For 6 crystals of space group P6/mmm that contain germanium, the formation energy, lattice parameter a and density were calculated with SevenNet-0, using SevenNet 0.13.0, and the results are collected in the following table. Of the quantities listed, only the mean atomic mass is obtained from the formula rather than from the calculations.

| crystal | mean atomic mass (u) | formation energy (eV/atom) | a (Å) | density (g/cm³) |
|---|---|---|---|---|
| Mn3ZnGe2 | 62.6 | -0.029 | 5.1273 | 6.97 |
| TaCo6Ge6 | 74.6 | -0.240 | 5.0306 | 9.49 |
| HfCo6Ge6 | 74.5 | -0.348 | 5.0555 | 9.32 |
| ZrCo6Ge6 | 67.7 | -0.364 | 5.0619 | 8.44 |
| FeGe | 64.2 | -0.189 | 4.9814 | 7.40 |
| Mn3CdGe2 | 70.4 | 0.003 | 5.5246 | 7.07 |

In general, a higher density goes together with a lower formation energy. TaCo6Ge6 and ZrCo6Ge6 form an exception: with density values of 9.49 g/cm³ and 8.44 g/cm³, the formation energy of TaCo6Ge6 (-0.240 eV/atom) is higher than that of ZrCo6Ge6 (-0.364 eV/atom).

Of the crystals listed, Mn3CdGe2 has the highest formation energy, 0.003 eV/atom, and ZrCo6Ge6 the lowest, -0.364 eV/atom. The 3 crystals that contain cobalt have a mean formation energy of -0.317 eV/atom, while the others have one of -0.072 eV/atom.